The table below lists the band gaps of 15 crystals of space group I-42m, as calculated with HSE06 in VASP. Prior to these calculations, all structures were relaxed with r2SCAN. The mean atomic mass is included for reference. It is determined by the formula, not by the calculations.

```
crystal     mean atomic mass (u)  band gap (eV)
BeCd3S4                       59          2.737
LiCu2SbS4                     48          1.276
Zr3SnO8                       43          5.517
GaInAu2S4                     88          0.490
ZnCu2GeS4                     49          1.688
Ga2CuAgSe4                    78          0.826
Cu3SbTe4                     103          0.000
Zn2AlAgSe4                    73          2.225
Li2GaInS4                     41          3.186
Zn2AlAgS4                     49          3.108
Zn2AlAgTe4                    97          2.002
Mg2InAgS4                     50          2.843
BeAg2SnS4                     59          1.492
Zr3HfO8                       48          5.827
Zn2GaCuTe4                    97          1.683
```

In general, crystals with a larger band gap have a lower mean atomic mass, although the relation is not strict. This does not hold for BeCd3S4 and LiCu2SbS4. The band gap is 2.737 eV for BeCd3S4 and 1.276 eV for LiCu2SbS4, whereas the mean atomic mass is 59 u for BeCd3S4 and 48 u for LiCu2SbS4, so that the mean atomic mass of BeCd3S4 is higher.